This table collects calculated volume per atom, band gap, density and maximum zone-centre phonon frequency without LO shift for 9 crystals of space group P4/nmm that contain selenium, obtained with PBEsol in VASP.

```json
[
  {"crystal": "KNaSe", "volume per atom (Å³)": 31.011, "band gap (eV)": 2.002, "density (g/cm³)": 2.518, "max. phonon at Γ, no LO shift (cm⁻¹)": 194.9},
  {"crystal": "BaCuSeF", "volume per atom (Å³)": 19.634, "band gap (eV)": 1.345, "density (g/cm³)": 6.319, "max. phonon at Γ, no LO shift (cm⁻¹)": 272.1},
  {"crystal": "CsNaSe", "volume per atom (Å³)": 36.942, "band gap (eV)": 1.335, "density (g/cm³)": 3.519, "max. phonon at Γ, no LO shift (cm⁻¹)": 203.6},
  {"crystal": "CuBiSeO", "volume per atom (Å³)": 16.886, "band gap (eV)": 0.291, "density (g/cm³)": 9.034, "max. phonon at Γ, no LO shift (cm⁻¹)": 415.8},
  {"crystal": "SiSnSe", "volume per atom (Å³)": 21.623, "band gap (eV)": 0.000, "density (g/cm³)": 5.779, "max. phonon at Γ, no LO shift (cm⁻¹)": 253.6},
  {"crystal": "WSe3", "volume per atom (Å³)": 33.387, "band gap (eV)": 0.000, "density (g/cm³)": 5.232, "max. phonon at Γ, no LO shift (cm⁻¹)": 334.4},
  {"crystal": "HfSiSe", "volume per atom (Å³)": 17.536, "band gap (eV)": 0.000, "density (g/cm³)": 9.013, "max. phonon at Γ, no LO shift (cm⁻¹)": 335.3},
  {"crystal": "TiSiSe", "volume per atom (Å³)": 15.725, "band gap (eV)": 0.000, "density (g/cm³)": 5.453, "max. phonon at Γ, no LO shift (cm⁻¹)": 402.7},
  {"crystal": "ZrSiSe", "volume per atom (Å³)": 17.984, "band gap (eV)": 0.000, "density (g/cm³)": 6.103, "max. phonon at Γ, no LO shift (cm⁻¹)": 337.0}
]
```

Of all entries, CuBiSeO has the highest maximum zone-centre phonon frequency without LO shift, 415.8 cm⁻¹, and KNaSe the lowest, 194.9 cm⁻¹. Where the maximum zone-centre phonon frequency without LO shift is higher, the volume per atom is usually smaller. Against this tendency, WSe3 combines a higher maximum zone-centre phonon frequency without LO shift than SiSnSe (334.4 cm⁻¹ against 253.6 cm⁻¹) with a volume per atom that is larger (33.387 Å³ against 21.623 Å³). With 334.4 cm⁻¹ and 335.3 cm⁻¹, the maximum zone-centre phonon frequency without LO shift of WSe3 and HfSiSe is almost equal. Their volume per atom differs clearly, 33.387 Å³ for WSe3 and 17.536 Å³ for HfSiSe.